# Calculated density and mean nearest-neighbour distance of crystals of space group I-42m that contain selenium

The table below lists the density and mean nearest-neighbour distance I have calculated so far for 15 crystals of space group I-42m that contain selenium, using MACE-MPA-0 in MACE. The mean atomic mass column is taken from the formulas and not from any of the runs.

```
crystal	density (g/cm³)	mean atomic mass (u)	mean nearest-neighbour distance (Å)
Zr3TiSe8	5.46	79.4	2.60
Zn4TeSe2S	4.98	72.4	2.44
CoCu2PbSe4	6.20	88.6	2.42
HfSn3Se8	6.17	97.2	2.68
ZrZnCu2Se4	5.21	74.9	2.47
GaInCu2Se4	5.43	78.4	2.47
HfTa3Se8	8.41	112.8	2.62
Zr3HfSe8	6.09	90.3	2.65
GaInTl2Se4	6.47	113.6	2.73
Cu2ZnSnSe4	5.44	78.4	2.47
Cu3SbSe4	5.52	78.5	2.46
ZnAu2SnSe4	6.88	111.7	2.56
FeCu2SnSe4	5.44	77.2	2.45
AlInAg2Se4	5.16	84.2	2.52
CdCu2SnSe4	5.51	84.3	2.50
```

Of the crystals in the table, HfTa3Se8 has the highest density (8.41 g/cm³) and Zn4TeSe2S the lowest density (4.98 g/cm³). As far as I can see, the mean atomic mass tends to follow the density: where the density is higher, the mean atomic mass is usually higher too. I note an exception in Cu2ZnSnSe4 compared with AlInAg2Se4: its density is higher (5.44 g/cm³ versus 5.16 g/cm³), while its mean atomic mass is lower (78.4 u versus 84.2 u). I find AlInAg2Se4 to be the less dense crystal despite its heavier atoms. Each atom takes up more room (27.115 Å³ for AlInAg2Se4, 23.922 Å³ for Cu2ZnSnSe4), and because density is the mean atomic mass divided by the volume per atom, the extra room outweighs the extra mass. Averaged over the 3 crystals that contain hafnium, the density is 6.89 g/cm³. For the rest it is 5.64 g/cm³.